The table below lists the band gaps I have calculated so far for 12 crystals that contain oxygen, using PBEsol in VASP. The crystal structures used here had already been relaxed with PBE before I ran these calculations. The mean atomic mass in the table is not a calculated result. It follows directly from the formula of each crystal.

| crystal | mean atomic mass (u) | band gap (eV) |
|---|---|---|
| Ba2ZrSnO6 (P4/mmm) | 58.1 | 1.95 |
| CdSn2O3 (C2/m) | 66.3 | 1.02 |
| LiAlO2 (R-3m) | 16.5 | 6.03 |
| Cu2SnO4 (spinel) | 44.3 | 0.00 |
| FeAuSeO (P4/nmm) | 86.9 | 0.00 |
| Ca4Mn2In2O11 (P4/mmm) | 35.6 | 0.00 |
| MgSn7O8 (R3m) | 61.5 | 0.27 |
| Ti4SN4O (Cm) | 29.6 | 1.72 |
| Hf2S3O (P2_1) | 78.2 | 1.23 |
| Cd2SiO4 (Pbam) | 45.3 | 0.86 |
| BaZrO2F2 (R3m) | 49.8 | 4.11 |
| Sr2ZrVO6 (P4/mmm) | 41.3 | 0.00 |

The values of band gap do not follow the mean atomic mass in any obvious way.